Band gaps across crystals that contain yttrium

For 6 crystals that contain yttrium I calculated the band gaps with r2SCAN, using VASP 6.6.1, and collected the results in the table below. The crystal structures were relaxed beforehand with LDA, not with the method used for these values. The mean atomic mass is listed for reference. It is fixed by the composition, not computed.

\begin{tabular}{lrr}
\hline
crystal & band gap (eV) & mean atomic mass (u) \\
\hline
YSc5N6 (P-3m1) & 0.2 & 33 \\
Y2Sc3N5 (R-3m) & 0.3 & 38 \\
Y2HfSiO7 (Cm) & 5.4 & 45 \\
YScGa10Co2 (Pmmm) & 0.0 & 68 \\
YScGa10Pt2 (Pmmm) & 0.0 & 87 \\
YSn3 (Cu3Au type) & 0.0 & 111 \\
\hline
\end{tabular}

There is a general tendency for the band gap to be smaller when the mean atomic mass is higher, but it is a tendency, not a strict rule. Compare Y2HfSiO7 with YSc5N6. Although Y2HfSiO7 has the higher mean atomic mass, 45 u against 33 u, its band gap of 5.4 eV is larger than that of YSc5N6, 0.2 eV.